**Data set: elastic constant C44, lattice parameter a and bulk modulus of crystals with the rock-salt structure**

Each row of the table corresponds to one of 7 crystals with the rock-salt structure and gives its elastic constant C44, lattice parameter a and bulk modulus. The values were calculated with r2SCAN+rVV10 using the unnamed code.

| crystal | C44 (GPa) | a (Å) | bulk modulus (GPa) |
|---|---|---|---|
| PbTe | 15.2 | 6.490 | 45 |
| SnTe | 18.3 | 6.331 | 46 |
| PbS | 20.1 | 5.941 | 61 |
| HfN | 129.3 | 4.515 | 289 |
| ZrC | 165.3 | 4.703 | 234 |
| ScN | 180.9 | 4.489 | 218 |
| TaC | 190.8 | 4.454 | 346 |

Looking at the lattice parameter a and the elastic constant C44 side by side, one tends to fall as the other rises: a larger lattice parameter a mostly comes with a lower elastic constant C44. An example that runs the other way is ZrC, whose lattice parameter a of 4.703 Å is larger than the 4.515 Å of HfN, while its elastic constant C44, 165.3 GPa, is higher than the 129.3 GPa found for HfN. The elastic constant C44 is highest for TaC, with 190.8 GPa, and lowest for PbTe, with 15.2 GPa.